# Table of maximum zone-centre phonon frequency without LO shift, volume per atom, minimum optical phonon frequency and density: crystals of space group P-3m1

Logged here are 9 crystals of space group P-3m1 with their maximum zone-centre phonon frequency without LO shift, volume per atom, minimum optical phonon frequency and density, computed at the SevenNet-l3i5 level using SevenNet 0.13.0.

| crystal | max. phonon at Γ, no LO shift (cm⁻¹) | volume per atom (Å³) | min. optical phonon at Γ (cm⁻¹) | density (g/cm³) |
|---|---|---|---|---|
| CrCoTe2 | 209.1 | 19.8 | −55.09 | 7.7 |
| Cu2HgSiO4 | 668.5 | 12.5 | 26.73 | 7.0 |
| Ge3Sn | 218.9 | 26.7 | 33.86 | 5.2 |
| AlGaAg2O4 | 675.7 | 12.0 | 41.18 | 6.5 |
| Mn3Zn2Au | 238.6 | 14.7 | 48.57 | 9.3 |
| Hf2CrN3 | 648.2 | 10.6 | 66.17 | 11.7 |
| HfNb2C3 | 585.3 | 11.8 | 109.59 | 9.4 |
| Fe2Si | 350.8 | 10.8 | 153.81 | 7.2 |
| AlCo2 | 335.9 | 11.5 | 159.42 | 7.0 |

There is a general tendency in the table for a higher minimum optical phonon frequency to go with a smaller volume per atom, although it does not hold for every pair. It does not hold for AlCo2 against Hf2CrN3: minimum optical phonon frequency 159.42 cm⁻¹ against 66.17 cm⁻¹, but volume per atom 11.5 Å³ against 10.6 Å³, so the volume per atom of AlCo2 is larger. For volume per atom, the extremes are Ge3Sn at 26.7 Å³ and Hf2CrN3 at 10.6 Å³, the former being the largest and the latter the smallest in the set.

A minus sign on a phonon frequency in this table marks it as imaginary, and a structure with such a frequency is not stable in this form.